For 13 crystals of space group Imma that contain oxygen, we calculate the effective electron mass and band gap with PBEsol, running the calculations in VASP, and collect the results in the table below.

\begin{tabular}{lrr}
\hline
crystal & electron mass (mₑ) & band gap (eV) \\
\hline
BaSnO3 & 0.2 & 1.0 \\
MgAlGaO4 & 0.3 & 3.9 \\
Mg2SiO4 & 0.4 & 4.6 \\
LuZr2AlO7 & 0.4 & 1.0 \\
BaLiCuO2 & 0.5 & 2.1 \\
LuScZr2O7 & 0.6 & 2.0 \\
SiO2 & 0.6 & 5.5 \\
LaAlO3 & 0.6 & 3.7 \\
KNbWO6 & 0.8 & 2.8 \\
CsNbWO6 & 0.8 & 2.8 \\
BaZrTi2O7 & 0.8 & 2.5 \\
ZnGeSnO4 & 1.0 & 0.5 \\
Mg2TiO4 & 1.4 & 2.7 \\
\hline
\end{tabular}

This set of crystals reveals no clear connection between the band gap and the effective electron mass. SiO2 has the largest band gap in the table, 5.5 eV, while ZnGeSnO4 has the smallest, 0.5 eV.

As a rule, band gaps calculated with PBEsol fall below measured band gaps.